# Density of states near the Fermi level and bulk modulus for a set of crystals of two elements

The density of states near the Fermi level and bulk modulus given here for 14 crystals of two elements are calculated values (LDA, Quantum ESPRESSO).

```json
[
  {"crystal": "AlAs", "structure": "rock salt", "DOS within 0.2 eV of the Fermi level (states/eV per atom)": 0.4, "bulk modulus (GPa)": 93.0},
  {"crystal": "TaC", "structure": "zinc blende", "DOS within 0.2 eV of the Fermi level (states/eV per atom)": 0.4, "bulk modulus (GPa)": 247.8},
  {"crystal": "VMn", "structure": "CsCl type", "DOS within 0.2 eV of the Fermi level (states/eV per atom)": 0.4, "bulk modulus (GPa)": 280.5},
  {"crystal": "VC", "structure": "rock salt", "DOS within 0.2 eV of the Fermi level (states/eV per atom)": 0.5, "bulk modulus (GPa)": 347.6},
  {"crystal": "MnSi", "structure": "CsCl type", "DOS within 0.2 eV of the Fermi level (states/eV per atom)": 0.9, "bulk modulus (GPa)": 261.7},
  {"crystal": "CoSi2", "structure": "fluorite", "DOS within 0.2 eV of the Fermi level (states/eV per atom)": 0.3, "bulk modulus (GPa)": 203.9},
  {"crystal": "TaSi", "structure": "Cmmm", "DOS within 0.2 eV of the Fermi level (states/eV per atom)": 0.4, "bulk modulus (GPa)": 199.8},
  {"crystal": "ZrN", "structure": "rock salt", "DOS within 0.2 eV of the Fermi level (states/eV per atom)": 0.3, "bulk modulus (GPa)": 284.2},
  {"crystal": "NbC", "structure": "rock salt", "DOS within 0.2 eV of the Fermi level (states/eV per atom)": 0.4, "bulk modulus (GPa)": 334.7},
  {"crystal": "AlRu", "structure": "CsCl type", "DOS within 0.2 eV of the Fermi level (states/eV per atom)": 0.8, "bulk modulus (GPa)": 232.3},
  {"crystal": "Li3Mg", "structure": "Fm-3m", "DOS within 0.2 eV of the Fermi level (states/eV per atom)": 0.5, "bulk modulus (GPa)": 20.8},
  {"crystal": "TiIr3", "structure": "Cu3Au type", "DOS within 0.2 eV of the Fermi level (states/eV per atom)": 0.7, "bulk modulus (GPa)": 345.9},
  {"crystal": "TiRu", "structure": "CsCl type", "DOS within 0.2 eV of the Fermi level (states/eV per atom)": 0.3, "bulk modulus (GPa)": 248.7},
  {"crystal": "AlCo", "structure": "CsCl type", "DOS within 0.2 eV of the Fermi level (states/eV per atom)": 0.4, "bulk modulus (GPa)": 210.1}
]
```

No clear relation between the bulk modulus and the density of states near the Fermi level is apparent in this table. Grouping the table by whether the crystals contain carbon gives a mean bulk modulus of 310.0 GPa for those 3 crystals and 216.4 GPa for the others. Of the crystals in the table, VC has the highest bulk modulus (347.6 GPa) and Li3Mg the lowest bulk modulus (20.8 GPa).